### Calculated distance to the site's neighbours and change in volume per atom of point defects in crystals that contain silicon

Each of the 8 point defects in crystals that contain silicon below appears with its distance to the site's neighbours and change in volume per atom, computed with PBE in the unnamed code.

\begin{tabular}{lrrrr}
\hline
crystal & crystal structure & defect & mean distance to neighbours (Å) & change in volume (\%) \\
\hline
TiSi2 & Fddd & Mn-doped, −3\% biaxial strain in the (010) plane, cell of 36 atoms & 2.59 & -0.598 \\
NiPtSi2 & Pmn2\_1 & 12.5\% Fe & 2.57 & -0.340 \\
Si2GeSn & Pm & 12.5\% Pb, +1.5\% biaxial strain in the (010) plane & 2.68 & 0.119 \\
CoPtSi4 & R-3m & 14.3\% Ga & 2.56 & 0.629 \\
V2CoNiSi2 & P-4m2 & Ta-doped, cell of 24 atoms & 2.63 & 1.717 \\
SiC & R-3m & 12.5\% Ga & 2.03 & 1.778 \\
Si9Ge5 & R3m & 11.1\% Sb & 2.73 & 4.595 \\
Co4NiSi10 & C2/m & 25\% Pt & 2.49 & 5.237 \\
\hline
\end{tabular}

Among these crystals, the largest distance to the site's neighbours belongs to Si9Ge5 with 11.1% Sb, at 2.73 Å, and the smallest to SiC with 12.5% Ga, at 2.03 Å. In this set of crystals, the distance to the site's neighbours does not follow the change in volume per atom in any clear way.